Calculated mean nearest-neighbour distance and formation energy of crystals of space group P6/mmm

UPET was used with PET-MAD-S 1.6 to calculate the mean nearest-neighbour distance and formation energy of 13 crystals of space group P6/mmm. The table gives the results.

<table>
<tr><th>crystal</th><th>mean nearest-neighbour distance (Å)</th><th>formation energy (eV/atom)</th></tr>
<tr><td>InTlSb4</td><td>3.1022</td><td>0.12</td></tr>
<tr><td>MoGe</td><td>2.6628</td><td>−0.06</td></tr>
<tr><td>CaCu5</td><td>2.5478</td><td>−0.12</td></tr>
<tr><td>ThCu2</td><td>2.6844</td><td>−0.17</td></tr>
<tr><td>HfSi2</td><td>2.5084</td><td>−0.19</td></tr>
<tr><td>ThCd2</td><td>3.0670</td><td>−0.27</td></tr>
<tr><td>Sc2Hf2Al3</td><td>2.8184</td><td>−0.37</td></tr>
<tr><td>Sc2Nb2Al3</td><td>2.7251</td><td>−0.41</td></tr>
<tr><td>Li2Pt</td><td>2.4914</td><td>−0.56</td></tr>
<tr><td>BaGa2</td><td>2.8969</td><td>−0.59</td></tr>
<tr><td>ThLaIr6B4</td><td>2.4024</td><td>−0.73</td></tr>
<tr><td>BaP2</td><td>2.7951</td><td>−0.78</td></tr>
<tr><td>BaAs2</td><td>2.9675</td><td>−0.89</td></tr>
</table>

For InTlSb4, the mean nearest-neighbour distance is 3.1022 Å. No other crystal here reaches that. At the other end stands ThLaIr6B4, with 2.4024 Å. The formation energy and the mean nearest-neighbour distance are not clearly related here.